For 6 crystals that contain titanium, the maximum atomic spin moments were calculated with PBE using GPAW 26.7.0, and the results are given below. Before these calculations, the structures were relaxed with a different method, LDA. The mean atomic mass is taken from the formula, so it is not an output of the calculations.

```
crystal             max. spin moment of an atom (μB)  mean atomic mass (u)
ZrTiCl2F2 (P-6m2)                               0.92                 41.33
TiNbO4 (P-4m2)                                  0.41                 34.13
ZrTiCl2F2 (P-3m1)                               0.89                 41.33
TiClF (P6_3/mmc)                                0.68                 34.10
Sr2TiMnO6 (P4/mmm)                              2.55                 37.40
TiMn2AuO4 (Pmmm)                                4.18                 52.34
```

The largest maximum atomic spin moment belongs to TiMn2AuO4, at 4.18 μB, while TiNbO4 has the smallest, at 0.41 μB. The maximum atomic spin moment and the mean atomic mass tend to rise together: a larger maximum atomic spin moment usually goes with a higher mean atomic mass. Sr2TiMnO6 and ZrTiCl2F2 (P-3m1) break the pattern. The maximum atomic spin moment is 2.55 μB for Sr2TiMnO6 and 0.89 μB for ZrTiCl2F2 (P-3m1), yet the mean atomic mass of Sr2TiMnO6, 37.40 u, is lower than the 41.33 u of ZrTiCl2F2 (P-3m1).